On the gap between filled and empty levels and maximum atomic spin moment of point defects in crystals that contain nitrogen

The table below lists the gap between filled and empty levels and maximum atomic spin moment of 13 point defects in crystals that contain nitrogen, as they were calculated with HSE06 in the unnamed plane-wave code. All structures used here had first been relaxed with r2SCAN.

```
crystal     crystal structure                                      defect  gap between filled and empty levels (eV)  max. spin moment of an atom (μB)
Al2Ga3InN6                 Cm                                      25% Mn                                     1.359                             3.326
Zr3Hf3N4O6                 Cm  Zr vacancy (site 3 of 3), cell of 31 atoms                                     1.142                             1.163
ZnGeN2                 Pna2_1                  Cu-doped, cell of 32 atoms                                     1.994                             0.692
Ge2SnN4                P2_1/m  Ge vacancy (site 1 of 2), cell of 27 atoms                                     1.404                             0.681
Sc3AlGaN5                  Cm  Sc vacancy (site 3 of 3), cell of 29 atoms                                     0.000                             0.635
GaInN2                     Cm  Ga vacancy (site 2 of 3), cell of 35 atoms                                     0.196                             0.609
Si2GeN4                  Imma  Si vacancy (4-fold site), cell of 55 atoms                                     0.448                             0.533
AlGa2In3N6                 Cm                  Hg-doped, cell of 36 atoms                                     0.216                             0.325
CuPN2                   I-42d                  Ga-doped, cell of 32 atoms                                     0.000                             0.234
YGa2N3                   P3m1                  Zn-doped, cell of 24 atoms                                     0.000                             0.203
AlGaB4N6                   Cm                  Sn-doped, cell of 72 atoms                                     1.147                             0.187
Si5GeN8                   I-4                                      10% Al                                     0.000                             0.071
Al5In3N8                   Pm   N vacancy (site 3 of 8), cell of 31 atoms                                     0.000                             0.036
```

Where the maximum atomic spin moment was larger, the gap between filled and empty levels was mostly larger too. This did not hold for the Sc vacancy in Sc3AlGaN5 and Sn-doped AlGaB4N6. The maximum atomic spin moment of the Sc vacancy in Sc3AlGaN5 was larger (0.635 μB against 0.187 μB), while its gap between filled and empty levels was smaller (0.000 eV against 1.147 eV).